The table lists the Poisson's ratio and bulk modulus of 18 crystals that contain germanium, calculated with PBEsol in the unnamed plane-wave code.

| crystal | Poisson's ratio | bulk modulus (GPa) |
|---|---|---|
| GeSnO4 (P2_1/c) | 0.282 | 231.05 |
| W2SiGe (P-6m2) | 0.278 | 223.76 |
| TaRuGe (P4/nmm) | 0.343 | 201.77 |
| WMoSiGe3 (Cm) | 0.179 | 195.30 |
| TaWSi2Ge2 (P4/mmm) | 0.185 | 194.64 |
| ZrNiGe (P6_3mc) | 0.258 | 156.72 |
| Li3CoNi5Ge3 (Imm2) | 0.380 | 154.23 |
| Mn3ZnGe2 (P6/mmm) | 0.205 | 97.03 |
| Si7Ge (P-43m) | 0.228 | 90.65 |
| Si2Ge3C (P3m1) | 0.277 | 89.32 |
| Mg3SiGe2P3N3 (P31m) | 0.289 | 84.37 |
| MgScGe (P6_3/mmc) | 0.230 | 75.01 |
| Cu2GeSe2S (Imm2) | 0.329 | 74.70 |
| Sc2GeTe (R-3m) | 0.262 | 73.87 |
| MgCdGe2P4 (I-4) | 0.296 | 71.05 |
| MgGeSe3 (R-3) | 0.344 | 61.32 |
| Sr2CaGa3Ge3H3 (R3) | 0.185 | 53.53 |
| GePb (wurtzite) | 0.301 | 42.10 |

At the extremes of Poisson's ratio stand Li3CoNi5Ge3 with 0.380 and WMoSiGe3 with 0.179. These data show no clear trend of bulk modulus with Poisson's ratio. The 3 crystals that contain tungsten average 0.214 in Poisson's ratio, the others 0.281.